## Crystals that contain cadmium compared by density, minimum direct gap and mean nearest-neighbour distance

We calculated the density, minimum direct gap and mean nearest-neighbour distance of 11 crystals that contain cadmium with r2SCAN. The calculations used GPAW. The table gives the results.

```
crystal     structure  density (g/cm³)  minimum direct gap (eV)  mean nearest-neighbour distance (Å)
MgCdW2O8           P2              7.4                     3.65                                1.884
NaCdCO3F        P-6m2              3.9                     2.98                                1.720
KCdCClO3        P-6m2              3.6                     2.21                                1.882
CdSnPbCl6        P312              4.2                     2.19                                2.702
MgCdSeS          Pmm2              4.0                     2.16                                2.514
Ca2CdH6        I4/mmm              3.2                     1.84                                2.076
ZnCdSeS        Pmc2_1              5.0                     1.51                                2.430
Tl2CdGeTe4      I-42m              7.0                     0.71                                2.879
ZnCd2HgSe4         Pm              6.1                     0.68                                2.558
AlCdSbS           R3m              4.5                     0.67                                2.462
SrCd2Sb2        P-3m1              6.0                     0.39                                2.985
```

The mean nearest-neighbour distance ranges from 1.720 Å for NaCdCO3F to 2.985 Å for SrCd2Sb2. A trend links the two properties. When the mean nearest-neighbour distance is larger, the minimum direct gap is usually smaller. CdSnPbCl6 and ZnCdSeS go against this trend. The mean nearest-neighbour distance of CdSnPbCl6 is larger (2.702 Å against 2.430 Å). Yet its minimum direct gap is larger: 2.19 eV against 1.51 eV. Tl2CdGeTe4 and AlCdSbS also break the trend. Tl2CdGeTe4 has the larger mean nearest-neighbour distance (2.879 Å vs. 2.462 Å), yet its minimum direct gap is larger than that of AlCdSbS (0.71 eV vs. 0.67 eV). MgCdSeS and ZnCd2HgSe4 nearly match in mean nearest-neighbour distance: 2.514 Å against 2.558 Å. In minimum direct gap they do not: 2.16 eV against 0.68 eV.